Computed shear modulus, density of states near the Fermi level, volume per atom and bulk modulus of selected crystals of two elements

The table below lists the shear modulus, density of states near the Fermi level, volume per atom and bulk modulus of 17 crystals of two elements. All values were calculated with PBEsol in VASP 6.6.1.

```
crystal             shear modulus (GPa)  DOS within 0.2 eV of the Fermi level (states/eV per atom)  volume per atom (Å³)  bulk modulus (GPa)
LiAl (Fd-3m)                         35                                                        0.2                  15.9               49.91
Mg3Pd (Cu3Au type)                   31                                                        0.3                  18.0               67.12
CdSe (NiAs type)                     13                                                        0.1                  22.7               70.86
ZrIn3 (Cu3Au type)                   22                                                        0.6                  21.8               83.69
NiSe (rock salt)                     39                                                        0.7                  14.7              132.59
Si2C (Imma)                          66                                                        0.3                  12.1              154.90
NiO (zinc blende)                    21                                                        0.9                  10.6              161.20
NbSe (NiAs type)                     84                                                        0.7                  17.3              165.34
NdB6 (Pm-3m)                        114                                                        2.0                   9.9              168.46
Cu2Pt (Immm)                         61                                                        0.4                  12.7              203.44
NiPd (P4/nmm)                        78                                                        1.4                  12.6              210.13
WAs (I4_1md)                         87                                                        0.6                  16.0              222.03
TaMo2 (Cmcm)                        114                                                        0.5                  16.0              259.69
SiC (NiAs type)                     177                                                        0.1                   8.4              260.60
WC (wurtzite)                        63                                                        0.2                  12.4              281.55
RhRu3 (P-6m2)                       188                                                        0.8                  13.4              334.38
MoC (WC type)                       259                                                        0.2                  10.2              373.14
```

Crystals with a higher shear modulus mostly have a higher bulk modulus as well, though this is a tendency and not a strict rule. The trend does not hold for NdB6 and WC. The shear modulus is 114 GPa for NdB6 and 63 GPa for WC, while the bulk modulus is 168.46 GPa and 281.55 GPa respectively, so the bulk modulus of NdB6 is lower. Of the crystals in the table, 4 contain carbon. Their mean bulk modulus is 267.55 GPa, while the others average 163.76 GPa.